Distance to the site's neighbours and density of states near the Fermi level, computed for point defects in crystals that contain zirconium

Here are 13 point defects in crystals that contain zirconium, and for each one we've got the distance to the site's neighbours and density of states near the Fermi level, computed with PBEsol using Quantum ESPRESSO.

| crystal | crystal structure | defect | mean distance to neighbours (Å) | DOS within 0.4 eV of the Fermi level (states/eV per atom) |
|---|---|---|---|---|
| ZrHf4N5 | I4/mmm | 10% O | 2.2737 | 0.3 |
| ZrNbCN | R3m | 25% B | 2.2706 | 0.3 |
| ZrTiTe4 | – | 25% Nb, sheet | 2.7931 | 0.5 |
| Zr5C2N3 | R-3m | 20% Hf | 2.2428 | 0.3 |
| Zr3CN | R3c | 25% S | 2.4569 | 0.5 |
| ZrTi2NbSi4 | Pm | 6.25% Ge | 2.6325 | 0.4 |
| ZrN | NiAs type | 5.56% C | 2.2784 | 0.3 |
| Zr3Hf2Pb | P-6m2 | 8.33% Ti | 3.1452 | 0.9 |
| ZrHf5N6 | C2/m | 16.7% O | 2.3217 | 0.3 |
| ZrHfTiN3 | Imm2 | 16.7% C | 2.2082 | 0.3 |
| Zr2Ir | I4/mcm | V-doped, cell of 24 atoms | 3.1739 | 1.2 |
| Zr4Nb2C3N3 | P-3m1 | 16.7% P | 2.6202 | 0.3 |
| ZrTi3N4 | Cmmm | 12.5% O | 2.2514 | 0.4 |

The largest distance to the site's neighbours in the table belongs to V-doped Zr2Ir, at 3.1739 Å, and the smallest to ZrHfTiN3 with 16.7% C, at 2.2082 Å. Roughly speaking, crystals with a larger distance to the site's neighbours tend to have a higher density of states near the Fermi level too. It doesn't hold for Zr4Nb2C3N3 with 16.7% P compared with ZrTi3N4 with 12.5% O. Its distance to the site's neighbours is larger (2.6202 Å against 2.2514 Å), yet its density of states near the Fermi level, at 0.3 states/eV per atom, is lower than that of ZrTi3N4 with 12.5% O, at 0.4 states/eV per atom. Of the crystals listed, 9 contain nitrogen. Their distance to the site's neighbours averages 2.3249 Å, against 2.9362 Å for the remaining ones.